We list 21 point defects in crystals that contain palladium in the table below. Each row shows the change in volume per atom and density of states near the Fermi level of one crystal. These values were computed with r2SCAN in VASP.

| crystal | crystal structure | defect | change in volume (%) | DOS within 0.4 eV of the Fermi level (states/eV per atom) |
|---|---|---|---|---|
| Pd | fcc | 12.5% Re | -0.89 | 1.191 |
| FePd3 | Cu3Au type | 12.5% Mn | 0.35 | 0.712 |
| Ti3PdSi4 | Pm | 25% Bi | 14.09 | 0.534 |
| Zr2TiPdSi4 | Pm | 6.25% Ga | 0.20 | 0.509 |
| CaPd2Ge2 | I4/mmm | Hf-doped, cell of 25 atoms | -2.57 | 0.493 |
| ZrTi2PdSi4 | Pm | 25% Ge | 2.90 | 0.465 |
| Pd2As | P-62m | 16.7% Ge | -0.67 | 0.460 |
| PdBi | NiAs type | 12.5% Sb | -1.10 | 0.456 |
| ScPd6Sb | P4/mmm | As-doped, cell of 32 atoms | -0.79 | 0.446 |
| Ni4Pd3SiGe4 | I4mm | Zn-doped, cell of 24 atoms | 0.76 | 0.436 |
| PdTe2 | CdI2 type | P-doped, cell of 27 atoms | -1.35 | 0.420 |
| CuAg2Pd3Sn2 | Pmm2 | 25% As | -1.14 | 0.383 |
| Ga3Pd7 | C2/m | 14.3% In | 3.95 | 0.351 |
| CdPd5Se | P4/mmm | 10% Pt | 0.12 | 0.336 |
| In2Cu3Pd3 | Pmm2 | 16.7% Au | 2.52 | 0.306 |
| Cu4Pd | P4_2/m | Li-doped, cell of 40 atoms | -0.03 | 0.295 |
| In3Pd2 | P-3m1 | 11.1% Pb | 2.21 | 0.282 |
| PdPtSi2 | Pmc2_1 | 6.25% Ge | 0.58 | 0.249 |
| Pd2Si | P-62m | Ga-doped, cell of 27 atoms | 0.60 | 0.247 |
| BaPd2 | cubic Laves | Pt-doped, cell of 24 atoms | -0.08 | 0.242 |
| Al2AgPd | Heusler | 25% Si | 0.08 | 0.219 |

The change in volume per atom does not follow the density of states near the Fermi level in any clear way here.